**The substitution energy and change in volume per atom of antimony-doped crystals that contain sulfur**

The following table gathers 16 antimony-doped crystals that contain sulfur. For each of them, the substitution energy and change in volume per atom were obtained by calculation with PBEsol in VASP 6.6.1.

| crystal | crystal structure | defect | substitution energy (eV) | change in volume (%) |
|---|---|---|---|---|
| Mg4Se3S | Pm | Sb-doped, cell of 32 atoms | 3.8 | 2.618 |
| TiS2 | I4_1/amd | Sb-doped, cell of 24 atoms | 3.7 | 3.985 |
| Mg3TeSeS | P3m1 | Sb-doped, cell of 24 atoms | 3.7 | 1.970 |
| CsMo3S3 | P6_3/m | Sb-doped, cell of 28 atoms | 3.6 | 2.725 |
| MgHg2Te2S | P3m1 | Sb-doped, cell of 24 atoms | 2.8 | 3.207 |
| ZnGeCS | I2_12_12_1 | Sb-doped, cell of 32 atoms | 2.7 | 2.456 |
| MgZnCd2S4 | P3m1 | Sb-doped, cell of 32 atoms | 2.7 | 2.671 |
| Zn2Cd3Se2S3 | Cm | Sb-doped, cell of 30 atoms | 2.6 | 2.422 |
| Co2NiS4 | spinel | Sb-doped, cell of 28 atoms | 2.4 | 5.888 |
| Mg2HgSeS2 | P3m1 | Sb-doped, cell of 24 atoms | 1.6 | 0.951 |
| SnS2 | I-42d | Sb-doped, cell of 30 atoms | 1.5 | 0.918 |
| HfSnTe2S2 | Imma | Sb-doped, cell of 24 atoms | 1.1 | -1.052 |
| CdSnS3 | R32 | Sb-doped, cell of 40 atoms | 1.0 | 1.517 |
| PdPtS2 | Pmm2 | Sb-doped, cell of 32 atoms | 0.7 | 2.446 |
| InCo3SnS2 | R-3m | Sb-doped, cell of 28 atoms | 0.4 | -0.226 |
| Au3AsS3 | R3c | Sb-doped, cell of 28 atoms | -0.4 | 0.863 |

The change in volume per atom spans a range from -1.052 % for Sb-doped HfSnTe2S2 up to 5.888 % for Sb-doped Co2NiS4. Crystals with a higher substitution energy tend to have a larger change in volume per atom as well, though the rule is not without exceptions. Sb-doped Mg3TeSeS is an exception: its substitution energy is higher than that of Sb-doped Co2NiS4 (3.7 eV against 2.4 eV), yet its change in volume per atom is smaller, 1.970 % against 5.888 %. Taking the 4 crystals that contain tin on their own, we find a mean change in volume per atom of 0.289 %. For the remaining crystals the mean is 2.683 %. All defects considered here are neutral. Their energies refer to exchange of atoms with the pure elements.